Calculations with SevenNet-l3i5 in SevenNet gave lattice parameter c and mean nearest-neighbour distance for 8 crystals of space group I2_12_12_1 that contain oxygen, as tabulated below.

```
crystal,c (Å),mean nearest-neighbour distance (Å)
LaZrNO2,8.26,2.208
LaHfNO2,8.13,2.185
LaTiNO2,7.83,2.090
SbNO,7.79,1.964
LaGeNO2,7.78,2.066
AsNO,7.43,1.767
MgZnSiO4,7.17,1.750
PNO,7.07,1.585
```

Crystals with a larger mean nearest-neighbour distance mostly have a larger lattice parameter c as well. LaGeNO2 and SbNO do not fit this pattern. Mean nearest-neighbour distance is larger for LaGeNO2 (2.066 Å against 1.964 Å), while its lattice parameter c is smaller (7.78 Å against 7.79 Å). Values of lattice parameter c range from 7.07 Å for PNO to 8.26 Å for LaZrNO2. Down the group, lattice parameter c does not change in one direction: LaTiNO2 7.83 Å, LaZrNO2 8.26 Å, LaHfNO2 8.13 Å. Mean lattice parameter c is 8.00 Å for the 4 crystals that contain lanthanum and 7.37 Å for the rest.